Using VASP with rev-vdW-DF2, I calculated the density, mean nearest-neighbour distance and density of states near the Fermi level of 14 crystals that contain sulfur, and these are the values.

| crystal | structure | density (g/cm³) | mean nearest-neighbour distance (Å) | DOS within 0.2 eV of the Fermi level (states/eV per atom) |
|---|---|---|---|---|
| Ga2Sn2S5 | P-3m1 | 4.7 | 2.62 | 0.18 |
| GeSeS | P3m1 | 4.8 | 2.49 | 0.23 |
| WS2 | R-3m | 7.7 | 2.43 | 0.35 |
| HfTeS | P-3m1 | 7.2 | 2.67 | 0.36 |
| GeS2 | P6_3/mmc | 4.1 | 2.52 | 0.40 |
| NbMoSe3S | P3m1 | 6.2 | 2.53 | 0.46 |
| NbMoSe2S2 | P3m1 | 5.7 | 2.49 | 0.48 |
| ReMoSe3S | P3m1 | 7.9 | 2.50 | 0.50 |
| TiTeS | P3m1 | 5.1 | 2.60 | 0.51 |
| VWS4 | Cm | 5.8 | 2.37 | 0.51 |
| VSnSe3S | P3m1 | 5.4 | 2.58 | 0.56 |
| Ni2Bi2Se3S3 | R3 | 6.5 | 2.43 | 0.65 |
| Nb2SeS3 | P3m1 | 5.0 | 2.50 | 0.90 |
| NbFeTe2S2 | P-6m2 | 6.2 | 2.56 | 1.10 |

NbFeTe2S2 has the highest density of states near the Fermi level in the table (1.10 states/eV per atom), and Ga2Sn2S5 has the lowest density of states near the Fermi level (0.18 states/eV per atom). In this table I see no clear relation between the density and the density of states near the Fermi level. With a density of 5.1 g/cm³ for TiTeS and 5.0 g/cm³ for Nb2SeS3, the two are close, yet the density of states near the Fermi level differs clearly: 0.51 states/eV per atom against 0.90 states/eV per atom.